Band gaps of crystals that contain zinc

The 10 crystals that contain zinc in the table below were treated with WC in FLEUR, and their calculated band gaps are listed. The crystal structures used in these calculations had previously been relaxed with r2SCAN. The column for mean atomic mass requires no calculation, since it is fixed by the formula of each crystal. Band gaps calculated with WC are usually smaller than measured ones.

```
crystal   structure  mean atomic mass (u)  band gap (eV)
TiZnPt2     Heusler                 125.9           0.00
LiZnAuSn      F-43m                  97.0           0.00
ZnPbS2       P4/mmm                  84.2           0.00
ZnSe      NiAs type                  72.2           0.00
ZnAu           Pmma                 131.2           0.00
SrZn2P2       P-3m1                  56.1           0.74
ZnAlSbTe        R3m                  85.4           1.03
CaZn2O3       I-4m2                  36.5           1.40
MgZnO2          R3m                  30.4           1.63
Mg4ZnO5      I4/mmm                  24.3           2.75
```

Of the crystals in the table, 3 contain oxygen. Their mean band gap is 1.93 eV, whereas the remaining crystals average 0.25 eV. In general, the mean atomic mass tends to be lower where the band gap is larger. ZnAlSbTe and ZnSe depart from this pattern: with 1.03 eV against 0.00 eV, ZnAlSbTe has the larger band gap, yet its mean atomic mass of 85.4 u is higher than the 72.2 u found for ZnSe.